This section reports the volume per atom and density of 16 crystals that contain gallium. The values were calculated with SevenNet 0.13.0, using SevenNet-0. Unlike the other columns, the mean atomic mass is obtained directly from the composition.

| crystal | mean atomic mass (u) | volume per atom (Å³) | density (g/cm³) |
|---|---|---|---|
| LaGa2 (P6/mmm) | 92.79 | 24.09 | 6.4 |
| GaIn2As3 (Imm2) | 87.35 | 27.61 | 5.3 |
| GaInAs2 (P-4m2) | 83.60 | 26.65 | 5.2 |
| Ga2In3As3P2 (R3m) | 77.06 | 25.98 | 4.9 |
| ScGaInAs3 (P3m1) | 75.71 | 27.36 | 4.6 |
| Ga2NiSe4 (I-42m) | 73.43 | 23.96 | 5.1 |
| GaIn2AsP2 (P3m1) | 72.71 | 25.58 | 4.7 |
| GaCuSeS (P4/mmm) | 61.08 | 17.65 | 5.7 |
| Cr3GaP (Pm-3m) | 51.34 | 15.10 | 5.6 |
| AlGaIn2N4 (I-4) | 47.80 | 13.43 | 5.9 |
| Al2Ga4SbN5 (P3m1) | 43.72 | 13.84 | 5.2 |
| Ca2TaGaO6 (I4/m) | 42.68 | 11.89 | 6.0 |
| K2GaCuCl6 (Fm-3m) | 42.42 | 24.22 | 2.9 |
| AlGa4N5 (Imm2) | 37.59 | 11.51 | 5.4 |
| MgZnGa4O8 (F-43m) | 35.47 | 10.80 | 5.5 |
| AlGa2F9 (P-3m1) | 28.12 | 13.31 | 3.5 |

When the crystals are compared in pairs, the one with the larger volume per atom usually also has the higher mean atomic mass. Compare ScGaInAs3 and LaGa2: the volume per atom is larger for ScGaInAs3 (27.36 Å³ against 24.09 Å³), whereas the mean atomic mass of ScGaInAs3 is lower (75.71 u against 92.79 u). This does not follow the tendency. The volume per atom hardly distinguishes Ga2NiSe4 from K2GaCuCl6, at 23.96 Å³ and 24.22 Å³, whereas their mean atomic masses differ markedly, 73.43 u against 42.42 u.